### Calculated effective electron mass and effective hole mass of crystals of three elements

Calculations with revTPSS in VASP gave the effective electron mass and effective hole mass of 7 crystals of three elements, which are collected in this table. Before these calculations, all structures had been relaxed with r2SCAN+D3(BJ).

| crystal | structure | electron mass (mₑ) | hole mass (mₑ) |
|---|---|---|---|
| Li2TeO3 | Cmm2 | 0.85 | 1.2 |
| Ag2TeO3 | Pma2 | 0.72 | 1.5 |
| Hg2TeO3 | Pma2 | 0.66 | 0.8 |
| MgSn3O4 | P4mm | 0.44 | 0.8 |
| W4Se5S3 | P3m1 | 0.42 | 0.8 |
| MgSn3O4 | Pmm2 | 0.40 | 0.6 |
| Ga2TeSe | P6_3mc | 0.13 | 0.3 |

The effective electron mass tended to follow the effective hole mass. Crystals whose effective hole mass was larger generally showed a larger effective electron mass. Ag2TeO3 and Li2TeO3 went against this. With an effective hole mass of 1.5 mₑ, Ag2TeO3 exceeded Li2TeO3, at 1.2 mₑ, yet the effective electron mass of Ag2TeO3 was 0.72 mₑ and thus smaller than the 0.85 mₑ of Li2TeO3. The calculated effective hole mass was largest for Ag2TeO3 (1.5 mₑ) and smallest for Ga2TeSe (0.3 mₑ).